### Data brief: defect formation energy, outward shift of the neighbours and maximum shift of a host atom of point defects in crystals that contain molybdenum

Each row is one of 7 point defects in crystals that contain molybdenum. The columns give defect formation energy, outward shift of the neighbours and maximum shift of a host atom. Every value was calculated with LDA, using GPAW.

```
crystal    crystal structure                                                                 defect  defect formation energy (eV)  mean outward shift of neighbours (Å)  max. shift of a host atom (Å)
NbW2MoSi8               P2/m                              W vacancy (site 1 of 2), cell of 23 atoms                         3.701                                -0.036                           0.06
W2MoS6                     –                       W vacancy (site 1 of 2), sheet, cell of 26 atoms                         7.391                                -0.020                           0.06
W2MoSi5Ge               Fmm2        Si vacancy (next to 3 Ge, 3 Mo, 2 Si and 2 W), cell of 26 atoms                         2.550                                -0.014                           0.20
MoS2                       –                                     S vacancy, sheet, cell of 35 atoms                         3.288                                -0.010                           0.07
WMoB4                    R3m                                     W-on-Mo antisite, cell of 24 atoms                         0.274                                 0.000                           0.00
WMoSi3Ge                P4mm  W-on-Si antisite (next to 4 Ge, 4 Mo, 1 Si and 1 W), cell of 24 atoms                         3.730                                 0.017                           0.03
TaWMo3P5                P3m1                       Mo-on-P antisite (site 4 of 5), cell of 30 atoms                         4.806                                 0.134                           0.35
```

At the top of the outward shift of the neighbours range is the Mo-on-P antisite in TaWMo3P5, with 0.134 Å. At the bottom is the W vacancy in NbW2MoSi8, with -0.036 Å. No clear trend links the maximum shift of a host atom to the outward shift of the neighbours here. The defects are neutral. Their energies refer to atoms exchanged with the pure elements.